Calculated formation energy and minimum direct gap of crystals that contain lithium

Using GPAW with LDA, the formation energy and minimum direct gap were computed for 14 crystals that contain lithium. The table below summarises the results. No calculation was needed for the mean atomic mass, which was derived from the formula of each crystal.

```json
[
  {"crystal": "CaLiF3 (cubic perovskite)", "mean atomic mass (u)": 20.8, "formation energy (eV/atom)": -3.600, "minimum direct gap (eV)": 6.7},
  {"crystal": "NaLiCu2Se2 (P4mm)", "mean atomic mass (u)": 52.5, "formation energy (eV/atom)": -0.632, "minimum direct gap (eV)": 0.4},
  {"crystal": "Li3N (ReO3 type)", "mean atomic mass (u)": 8.7, "formation energy (eV/atom)": -0.501, "minimum direct gap (eV)": 1.9},
  {"crystal": "CsLiSe (P4/nmm)", "mean atomic mass (u)": 72.9, "formation energy (eV/atom)": -1.266, "minimum direct gap (eV)": 2.1},
  {"crystal": "LiF (CsCl type)", "mean atomic mass (u)": 13.0, "formation energy (eV/atom)": -2.858, "minimum direct gap (eV)": 8.8},
  {"crystal": "Li2VSbO6 (R-3)", "mean atomic mass (u)": 28.3, "formation energy (eV/atom)": -2.231, "minimum direct gap (eV)": 2.0},
  {"crystal": "LiF (rock salt)", "mean atomic mass (u)": 13.0, "formation energy (eV/atom)": -3.131, "minimum direct gap (eV)": 9.3},
  {"crystal": "LiAgTe (half-Heusler)", "mean atomic mass (u)": 80.8, "formation energy (eV/atom)": -0.549, "minimum direct gap (eV)": 0.3},
  {"crystal": "LiAsSe2 (Cm)", "mean atomic mass (u)": 60.0, "formation energy (eV/atom)": -0.571, "minimum direct gap (eV)": 0.5},
  {"crystal": "LiMgBi (half-Heusler)", "mean atomic mass (u)": 80.1, "formation energy (eV/atom)": -0.481, "minimum direct gap (eV)": 0.7},
  {"crystal": "Li4IN (R-3m)", "mean atomic mass (u)": 28.1, "formation energy (eV/atom)": -0.834, "minimum direct gap (eV)": 2.1},
  {"crystal": "LiGaO2 (P4/mmm)", "mean atomic mass (u)": 27.2, "formation energy (eV/atom)": -2.115, "minimum direct gap (eV)": 1.0},
  {"crystal": "Li2In2Se3S (C2)", "mean atomic mass (u)": 64.1, "formation energy (eV/atom)": -0.891, "minimum direct gap (eV)": 1.6},
  {"crystal": "Li2InCl5 (I4/m)", "mean atomic mass (u)": 38.2, "formation energy (eV/atom)": -1.566, "minimum direct gap (eV)": 2.7}
]
```

The largest minimum direct gap in the table was that of LiF (rock salt) (9.3 eV), and the smallest was that of LiAgTe (0.3 eV). A lower formation energy was usually found in the crystals whose minimum direct gap was larger.

One exception was Li4IN, whose minimum direct gap of 2.1 eV was larger than the 1.0 eV of LiGaO2, while its formation energy, -0.834 eV/atom, was higher than that of LiGaO2, -2.115 eV/atom. Another such case was found for Li3N and NaLiCu2Se2. Of the two, Li3N had the larger minimum direct gap, at 1.9 eV compared with 0.4 eV for NaLiCu2Se2, but its formation energy was higher, at -0.501 eV/atom against -0.632 eV/atom. For the 3 crystals in the table that contain fluorine, the minimum direct gap averaged 8.3 eV. The remaining crystals averaged 1.4 eV.